Listed below are 12 crystals of space group R3m together with their elastic constant C44, elastic constant C11 and maximum zone-centre phonon frequency without LO shift. Each value comes from a calculation with SevenNet-l3i5 in SevenNet 0.13.0.

| crystal | C44 (GPa) | C11 (GPa) | max. phonon at Γ, no LO shift (cm⁻¹) |
|---|---|---|---|
| TiWCN | 89 | 447.9 | 655.6 |
| HfTi3TaN5 | 131 | 398.1 | 549.7 |
| Lu3GaInN5 | 78 | 324.2 | 604.6 |
| CoRuSi2Sb2 | 34 | 173.9 | 288.4 |
| Al4InP5 | 32 | 131.7 | 419.2 |
| Ga3In2P5 | 31 | 107.5 | 344.5 |
| Mg2Zn5SeS6 | 20 | 101.7 | 377.7 |
| Zn7Se5S2 | 20 | 99.7 | 300.5 |
| In5As2P3 | 25 | 92.8 | 329.1 |
| GaIn4As4P | 21 | 86.1 | 331.2 |
| In4BiAsP2 | 17 | 66.4 | 313.5 |
| Si3Sn7 | 13 | 64.9 | 404.5 |

The elastic constant C11 and the elastic constant C44 mostly move in the same direction. A crystal with a higher elastic constant C11 usually also has a higher elastic constant C44. Comparing Mg2Zn5SeS6 with In5As2P3 shows an exception. The elastic constant C11 of Mg2Zn5SeS6 is higher (101.7 GPa against 92.8 GPa), while its elastic constant C44 is lower (20 GPa against 25 GPa). The elastic constant C11 ranges from 64.9 GPa for Si3Sn7 to 447.9 GPa for TiWCN. The 3 crystals that contain nitrogen have a mean elastic constant C11 of 390.1 GPa. For the others, the mean is 102.7 GPa.